Crystals of space group P-6m2 that contain bromine: lattice parameter a and density

Below are rVV10 results for 6 crystals of space group P-6m2 that contain bromine. The calculations were run in VASP 6.6.1 and give the lattice parameter a and density of each crystal.

| crystal | a (Å) | density (g/cm³) |
|---|---|---|
| RuPBr | 3.5560 | 5.3 |
| WBrN | 3.0941 | 9.9 |
| MnBrN | 3.5403 | 4.4 |
| ReBrN | 2.9973 | 10.4 |
| OsBrN | 2.9873 | 10.2 |
| TcBrN | 3.0071 | 7.1 |

The lattice parameter a of RuPBr is the largest in this set, at 3.5560 Å. At the other end, OsBrN has a lattice parameter a of 2.9873 Å. In this table, the lattice parameter a mostly falls as the density rises. A few crystals may depart from this. An example against the trend is RuPBr. Its density of 5.3 g/cm³ exceeds the 4.4 g/cm³ of MnBrN. Its lattice parameter a of 3.5560 Å is nonetheless larger than that of MnBrN, which is 3.5403 Å.